For 15 crystals of four elements we give the estimated Vickers hardness, Poisson's ratio and longitudinal speed of sound. All values were computed with PBEsol using VASP.

| crystal | structure | estimated Vickers hardness (GPa) | Poisson's ratio | longitudinal speed of sound (km/s) |
|---|---|---|---|---|
| Al3B2As3P2 | Imm2 | 9 | 0.2561 | 6.919 |
| AlGa3SbP3 | P3m1 | 5 | 0.2836 | 5.323 |
| AlGa2SbAs2 | I-4m2 | 6 | 0.2561 | 4.779 |
| Al3InSb2As2 | Pmm2 | 5 | 0.2793 | 4.683 |
| Al2GaAs2N | I-4m2 | 7 | 0.2809 | 5.935 |
| GaB2SbAs2 | I-4m2 | 11 | 0.2043 | 5.901 |
| Ga3InAs2N2 | P3m1 | 6 | 0.3154 | 4.804 |
| AlGaIn4N6 | Cm | 11 | 0.3011 | 6.209 |
| Al3GaAs3P | R3m | 6 | 0.2645 | 5.876 |
| GaInBAs3 | Imm2 | 6 | 0.2782 | 4.853 |
| GaIn2SbP2 | P3m1 | 5 | 0.2787 | 4.512 |
| AlIn2SbAs2 | Cm | 4 | 0.2865 | 4.190 |
| AlGa2As2N | I-4m2 | 7 | 0.2822 | 5.535 |
| Ga5Sb2As2P | R3m | 5 | 0.2572 | 4.585 |
| Al3SbAsP | P3m1 | 5 | 0.2724 | 5.724 |

Al3B2As3P2 has the highest longitudinal speed of sound in the table (6.919 km/s) and AlIn2SbAs2 the lowest (4.190 km/s). There is a general tendency for the estimated Vickers hardness to increase with the longitudinal speed of sound. Compare Al3SbAsP with AlGa2SbAs2: the longitudinal speed of sound is 5.724 km/s and 4.779 km/s respectively, so Al3SbAsP has the higher longitudinal speed of sound, yet its estimated Vickers hardness is lower (5 GPa against 6 GPa). Splitting the table, the 8 crystals that contain antimony average 4.962 km/s in longitudinal speed of sound, while the others average 5.733 km/s. Al2GaAs2N and GaB2SbAs2 have nearly the same longitudinal speed of sound (5.935 km/s and 5.901 km/s) but clearly different estimated Vickers hardnesses (7 GPa and 11 GPa).